Crystals of four elements and their mean nearest-neighbour distance, shear modulus, maximum zone-centre phonon frequency without LO shift and bulk modulus

We consider 20 crystals of four elements. Their mean nearest-neighbour distance, shear modulus, maximum zone-centre phonon frequency without LO shift and bulk modulus were calculated with SevenNet 0.13.0 at the SevenNet-0 level and are listed below.

```
crystal      structure  mean nearest-neighbour distance (Å)  shear modulus (GPa)  max. phonon at Γ, no LO shift (cm⁻¹)  bulk modulus (GPa)
Cs2HgPbBr6      P4/mmm                                 3.09                  7.7                                133.67               21.43
NiAgPd4Sn2        Pmmm                                 2.80                 30.5                                166.98              135.50
MnInAsSe           R3m                                 2.61                 15.8                                199.97               47.31
TiTaW2Mo4         R-3m                                 2.72                 46.9                                226.55              248.29
ZnInNiSb          P3m1                                 2.59                 13.2                                243.22               67.75
MnZnNiRh          Pmmm                                 2.57                 24.8                                243.91              141.48
ScGaInAs3         P3m1                                 2.57                 16.0                                256.37               49.92
Al6Ni3Rh2Ru       Pmm2                                 2.54                 39.4                                375.86              170.50
AlGaIn3P5         Imm2                                 2.47                 28.8                                386.79               64.61
LaCrPO          P4/nmm                                 2.43                 35.2                                413.63               59.04
ZrHfNb2N4         P2/m                                 2.23                 65.7                                453.49              256.71
ScGaCuC2         P-4m2                                 2.21                 38.9                                516.00              146.57
ZrTa5Si3C3          Cm                                 2.28                 67.8                                629.66              194.75
AlGa2Cu3O6        C2/m                                 1.90                 53.6                                679.21              157.35
InBPN             P3m1                                 1.81                 30.0                                780.07               95.56
BaSr2Hf3O9      P4/mmm                                 2.24                 96.3                                783.33              165.62
BaCaHf2O6        Fm-3m                                 2.25                 97.3                                823.01              165.64
MgCdW2O8            P2                                 1.93                 45.0                                845.63              121.99
LiZnPO4           Pnma                                 1.71                 34.3                               1074.80               93.70
SnPbB2O6           R-3                                 1.58                 40.3                               1145.29               99.69
```

The largest mean nearest-neighbour distance is found for Cs2HgPbBr6 and the smallest for SnPbB2O6. On the whole, the crystals with the higher maximum zone-centre phonon frequency without LO shift are those with the smaller mean nearest-neighbour distance. An exception is BaCaHf2O6. Its maximum zone-centre phonon frequency without LO shift of 823.01 cm⁻¹ exceeds the 516.00 cm⁻¹ of ScGaCuC2, but its mean nearest-neighbour distance, 2.25 Å, is larger than that of ScGaCuC2, 2.21 Å.